**Basal-plane Drude plasma energy and c-axis product of resistivity and mean free path of crystals of space group P-3m1**

For this exercise I calculated the basal-plane Drude plasma energy and c-axis product of resistivity and mean free path of 8 crystals of space group P-3m1 with r2SCAN, running the unnamed code, and collected the results in the table below. For the structures themselves I relied on a prior relaxation with PBEsol. The mean atomic mass in the table is not a result of the calculations. It follows from the formula alone.

```
crystal     basal-plane Drude plasma energy (eV)  c-axis product of resistivity and mean free path (×10⁻¹⁶ Ω m²)  mean atomic mass (u)
CaSn2Sb2                                   3.754                                                           52.77                 104.2
TiAl2Ru3                                   4.870                                                           11.98                  67.5
IrRu                                       8.601                                                            5.67                 146.6
AgAuPd2Sn2                                 6.810                                                           22.48                 125.9
CaCu2Sb2                                   4.300                                                           20.16                  82.1
IrMo                                       7.343                                                           11.39                 144.1
CuIr                                       6.582                                                            7.90                 127.9
InAuPd2Sn2                                 7.198                                                           10.76                 127.0
```

Of all entries, CaSn2Sb2 has the largest c-axis product of resistivity and mean free path, at 52.77 ×10⁻¹⁶ Ω m², and IrRu the smallest, at 5.67 ×10⁻¹⁶ Ω m². A larger c-axis product of resistivity and mean free path tends to come with a lower mean atomic mass here, although the pattern is not strict. Compare CaSn2Sb2 with TiAl2Ru3: with c-axis product of resistivity and mean free path values of 52.77 ×10⁻¹⁶ Ω m² and 11.98 ×10⁻¹⁶ Ω m², the c-axis product of resistivity and mean free path of CaSn2Sb2 is larger. Its mean atomic mass, however, is higher, at 104.2 u against 67.5 u. A mean c-axis product of resistivity and mean free path of 28.67 ×10⁻¹⁶ Ω m² holds for the 3 crystals that contain tin, and one of 11.42 ×10⁻¹⁶ Ω m² for all others.